Poisson's ratio and Debye temperature of crystals of four elements

The table lists Poisson's ratio and Debye temperature for 11 crystals of four elements, all computed with PET-OMat-S+D3(BJ) in UPET 0.3.1.

| crystal | Poisson's ratio | elastic Debye temperature (K) |
|---|---|---|
| Cs4ZrHfBr12 (R-3m) | 0.31 | 114.89 |
| K8SnPbI12 (P2/m) | 0.29 | 123.86 |
| Cd4Te2SeS (Pmm2) | 0.37 | 165.81 |
| AlInBiAs (R3m) | 0.29 | 213.34 |
| AlInAsN3 (P2_1) | 0.31 | 453.18 |
| Li2WSnO6 (R3) | 0.24 | 541.87 |
| YScIn2N4 (R3m) | 0.25 | 548.81 |
| Li2ZrSO6 (R3) | 0.23 | 776.57 |
| Sc4AlInN6 (Cmmm) | 0.21 | 784.65 |
| Sc2Al2InN5 (R-3m) | 0.22 | 795.60 |
| ScAlGaN3 (P3m1) | 0.25 | 798.74 |

Cd4Te2SeS tops the table in Poisson's ratio with 0.37, while Sc4AlInN6 sits at the bottom with 0.21. A higher Debye temperature usually goes with a lower Poisson's ratio. ScAlGaN3 and Li2ZrSO6 go against this: ScAlGaN3 has the higher Debye temperature (798.74 K vs 776.57 K), yet its Poisson's ratio is higher (0.25 vs 0.23). Split the table: the 4 crystals that contain scandium average 0.23 in Poisson's ratio, the others 0.29.